# Band gaps across crystals that contain scandium

For 9 crystals that contain scandium, PBE calculations in FLEUR yield the band gaps shown in the table. These calculations use structures previously relaxed with r2SCAN. The formula alone sets the mean atomic mass, so this column is not a calculated result.

| crystal | band gap (eV) | mean atomic mass (u) |
|---|---|---|
| ScInN2 (P3m1) | 1.2 | 46.9 |
| ScGaIn2N4 (Cm) | 1.0 | 50.0 |
| Sc3AlInN5 (Cm) | 0.9 | 34.7 |
| YScIn2N4 (P4mm) | 0.6 | 52.4 |
| ScTlSe2 (R-3m) | 0.6 | 101.8 |
| Sc2AlN3 (P-3m1) | 0.4 | 26.5 |
| Sc3GaN4 (P4/mmm) | 0.2 | 32.6 |
| ScAl2InAs4 (I4/mmm) | 0.0 | 64.2 |
| ScN (rock salt) | 0.0 | 29.5 |

The table shows no clear relation between the mean atomic mass and the band gap. Averaged over the 5 crystals that contain indium, the band gap is 0.7 eV. The other crystals average 0.3 eV.

PBE usually gives band gaps smaller than the measured values.